We report here the density, density of states near the Fermi level and mean nearest-neighbour distance of 12 crystals that contain lanthanum. Each value comes from an r2SCAN calculation run in the unnamed code.

| crystal | structure | density (g/cm³) | DOS within 0.2 eV of the Fermi level (states/eV per atom) | mean nearest-neighbour distance (Å) |
|---|---|---|---|---|
| LaCu5 | P6/mmm | 8.129 | 0.64 | 2.594 |
| La3Pb7 | Cmmm | 10.050 | 0.53 | 3.364 |
| La2BiTe | I4_1/amd | 7.162 | 0.50 | 3.280 |
| LaRh2Si2 | I4/mmm | 7.558 | 0.48 | 2.568 |
| LaRh3B2 | P6/mmm | 9.513 | 0.47 | 2.383 |
| LaNiBN | P4/nmm | 7.113 | 0.43 | 1.895 |
| La4InSi4Sn | P4/m | 5.840 | 0.43 | 2.821 |
| LaGe2 | I4_1/amd | 6.525 | 0.37 | 2.793 |
| LiLaSi3 | I4mm | 4.066 | 0.33 | 2.630 |
| LaGaGe | I4_1md | 6.646 | 0.32 | 2.707 |
| LaH2 | fluorite | 5.146 | 0.30 | 2.453 |
| LaMg2TaO6 | P4/mmm | 4.994 | 0.16 | 2.205 |

The density of states near the Fermi level and the density tend to rise together: a higher density of states near the Fermi level usually comes with a higher density. Against this trend, La2BiTe has a higher density of states near the Fermi level than LaRh3B2 (0.50 states/eV per atom versus 0.47 states/eV per atom), and still the density of La2BiTe is lower: 7.162 g/cm³ against 9.513 g/cm³. A further exception appears for La4InSi4Sn and LaGaGe. Here La4InSi4Sn has a higher density of states near the Fermi level, 0.43 states/eV per atom compared with 0.32 states/eV per atom, but a density that is lower, 5.840 g/cm³ compared with 6.646 g/cm³. The density ranges from 4.066 g/cm³ for LiLaSi3 to 10.050 g/cm³ for La3Pb7.